Calculated lattice parameter a and effective hole mass across crystals of space group P4/mmm that contain chlorine

We run VASP with LDA on 7 crystals of space group P4/mmm that contain chlorine and report their calculated lattice parameter a and effective hole mass in the table.

```
crystal	a (Å)	hole mass (mₑ)
Rb2LiBiCl6	5.23	0.20
K2LiBiCl6	5.20	0.18
CsPbBr2Cl	5.80	0.12
RbNaPb2Cl6	5.51	0.14
Na2CaH2Cl2	4.09	0.97
CsPbBrCl2	5.53	0.13
RbKPb2Cl6	5.51	0.14
```

A larger lattice parameter a tends to go with a smaller effective hole mass in this set. An exception is Rb2LiBiCl6, whose lattice parameter a of 5.23 Å is larger than that of K2LiBiCl6 (5.20 Å), while its effective hole mass, 0.20 mₑ, is larger than that of K2LiBiCl6, 0.18 mₑ. Of all entries, CsPbBr2Cl has the largest lattice parameter a, at 5.80 Å, and Na2CaH2Cl2 has the smallest, at 4.09 Å. The mean lattice parameter a reaches 5.59 Å among the 4 crystals that contain lead and 4.84 Å among the rest.